Computed volume per atom, density, Young's modulus and bulk modulus of selected crystals that contain rhenium

SevenNet calculations at the SevenNet-0 level gave the volume per atom, density, Young's modulus and bulk modulus of 18 crystals that contain rhenium shown in the table.

```
crystal      structure  volume per atom (Å³)  density (g/cm³)  Young's modulus (GPa)  bulk modulus (GPa)
Li2IrReO6           R3                10.239              7.9                  163.3              131.11
Na3Li2ReO6          C2                11.214              4.5                   88.0               61.17
Fe2ReSi        Heusler                11.539             11.7                  101.8              301.07
FeCoNiRe          Pmmm                11.667             12.8                  204.1              250.44
Ba2CoReO6        Fm-3m                13.753              7.4                   85.0              100.78
PtRuRe2Si2      Pmn2_1                14.129             14.2                   42.5              123.78
Re2SiGe           P2_1                14.462             13.6                   87.9              204.96
Ba2ReGeO6        P-3m1                14.935              7.0                   39.8               73.64
Re2MoO9           Cmmm                15.134              5.6                  242.9              163.00
BaReF6            R-3m                15.492              5.9                   30.9               48.24
ReMo3            Pm-3n                15.831             12.4                  214.3              311.70
Re2WMo5          P-4m2                15.868             13.6                  220.8              321.44
ReW2Mo            Ama2                16.024             16.8                  228.8              346.81
NbRe2Mo           C2/m                16.035             14.5                  118.4              295.43
ReW7              C2/m                16.075             19.0                  102.1              308.33
ZrHfRe2Si2       P-62m                16.124             12.0                  141.3              198.59
ZrHfRe2W2         Imm2                18.092             15.4                   89.3              222.60
Hf4Ta3NbRe4       P2/m                18.732             15.5                   68.5              195.21
```

There is a tendency for the bulk modulus to be higher in crystals whose Young's modulus is higher. Re2MoO9 has a higher Young's modulus than ReW7 (242.9 GPa against 102.1 GPa), but its bulk modulus is lower (163.00 GPa against 308.33 GPa). The same kind of exception occurs for Li2IrReO6 and ZrHfRe2W2. Although Li2IrReO6 has the higher Young's modulus of the two (163.3 GPa against 89.3 GPa), its bulk modulus is lower: 131.11 GPa against 222.60 GPa. The Young's modulus of Na3Li2ReO6 is 88.0 GPa and that of Re2SiGe is 87.9 GPa, almost equal. Their bulk moduli differ clearly, 61.17 GPa against 204.96 GPa. The highest Young's modulus in the table is that of Re2MoO9, 242.9 GPa, and the lowest is that of BaReF6, 30.9 GPa.

Whether all of these crystals can actually be made is not shown by such calculations. Several exist only on paper.